## Computed band gaps for crystals of three elements

We calculated the band gaps of 11 crystals of three elements with G0W0@PBE, running the calculations in ABINIT 10.8.3. The table gathers the results. The geometry of each crystal comes from an earlier relaxation with PBEsol, a separate method. One column needs no calculation at all: the mean atomic mass comes straight from the formula.

| crystal | structure | mean atomic mass (u) | band gap (eV) |
|---|---|---|---|
| CaTiO3 | cubic perovskite | 27.2 | 3.392 |
| LiCuS | half-Heusler | 34.2 | 1.478 |
| TaAlO4 | P-4m2 | 45.3 | 4.710 |
| ZrSO | P4/nmm | 46.4 | 1.699 |
| Cu3AgO2 | R-3m | 55.1 | 1.417 |
| BaSr2O3 | P-3m1 | 60.1 | 4.203 |
| BaSrO2 | P4/mmm | 64.2 | 3.553 |
| BaSr2S3 | P-3m1 | 68.1 | 3.668 |
| CsCuO | Cmcm | 70.8 | 1.541 |
| TlBiCl4 | Cmmm | 92.5 | 3.084 |
| BaLiBi | P-6m2 | 117.8 | 0.781 |

Plotting band gap against mean atomic mass for these crystals would give no clear trend. A mean band gap of 1.479 eV for the 3 crystals that contain copper stands against 3.136 eV for all the others. For band gap, the table runs from 0.781 eV for BaLiBi up to 4.710 eV for TaAlO4.